The table lists the mean nearest-neighbour distance and elastic constant C11 of 7 crystals of space group P4/mmm, as calculated with SevenNet-l3i5 in SevenNet.

\begin{tabular}{lrr}
\hline
crystal & mean nearest-neighbour distance (Å) & C11 (GPa) \\
\hline
TiInP2 & 2.6193 & 140.31 \\
Ba2ZrHfO6 & 2.2807 & 298.24 \\
Sr2HfRuO6 & 2.1822 & 281.47 \\
Ba2RuPbO6 & 2.2242 & 223.78 \\
Sr2AsF & 2.7206 & 75.64 \\
GaAlN2 & 2.0893 & 485.65 \\
MnCu3N & 2.0725 & 281.53 \\
\hline
\end{tabular}

Crystals with a larger mean nearest-neighbour distance tend to have a lower elastic constant C11. Against this trend, the elastic constant C11 of Ba2ZrHfO6 (298.24 GPa) is higher than that of Sr2HfRuO6 (281.47 GPa), even though the mean nearest-neighbour distance of Ba2ZrHfO6 (2.2807 Å) is larger than that of Sr2HfRuO6 (2.1822 Å). The mean nearest-neighbour distance ranges from 2.0725 Å for MnCu3N to 2.7206 Å for Sr2AsF.